For this exercise, the longitudinal speed of sound, density of states near the Fermi level, elastic constant C44 and Young's modulus of 15 crystals of two elements were calculated with r2SCAN, using GPAW 26.7.0, and collected in the table below.

| crystal | longitudinal speed of sound (km/s) | DOS within 0.2 eV of the Fermi level (states/eV per atom) | C44 (GPa) | Young's modulus (GPa) |
|---|---|---|---|---|
| LiAl (Fd-3m) | 7.660 | 0.1 | 60.7 | 94.95 |
| Li3In (Fm-3m) | 3.873 | 0.4 | 27.8 | 38.14 |
| LiGa (Fd-3m) | 4.796 | 0.1 | 52.5 | 87.56 |
| TaS (I4_1md) | 5.465 | 0.5 | 103.2 | 262.07 |
| CoGe2 (fluorite) | 5.043 | 0.4 | 42.8 | 110.70 |
| NbS (I4_1md) | 6.994 | 0.5 | 100.7 | 259.55 |
| BaRh2 (cubic Laves) | 3.981 | 1.1 | 33.8 | 85.62 |
| Zn2Ge (antifluorite) | 4.006 | 0.2 | 28.5 | 58.59 |
| GeSn (rock salt) | 3.837 | 0.5 | 12.8 | 66.92 |
| HfRu (CsCl type) | 5.069 | 0.2 | 86.8 | 275.77 |
| Ga2Pt (antifluorite) | 3.960 | 0.4 | 30.5 | 67.25 |
| Si7C (P-43m) | 9.415 | 0.0 | 96.7 | 196.85 |
| Au2Bi (cubic Laves) | 3.021 | 0.2 | 23.6 | 60.73 |
| NiSi2 (fluorite) | 7.046 | 0.3 | 86.0 | 156.19 |
| TaAl (P4/mmm) | 4.723 | 0.4 | 119.9 | 133.68 |

As a rule, though not without exceptions, the crystals with the higher longitudinal speed of sound were also those with the higher Young's modulus. This did not hold for LiAl and HfRu. Although the longitudinal speed of sound was higher for LiAl (7.660 km/s) than for HfRu (5.069 km/s), the Young's modulus of LiAl (94.95 GPa) was lower than that of HfRu (275.77 GPa). Nearly equal longitudinal speeds of sound did not mean similar Young's moduli: CoGe2 and HfRu, at 5.043 km/s and 5.069 km/s, had Young's moduli of 110.70 GPa and 275.77 GPa.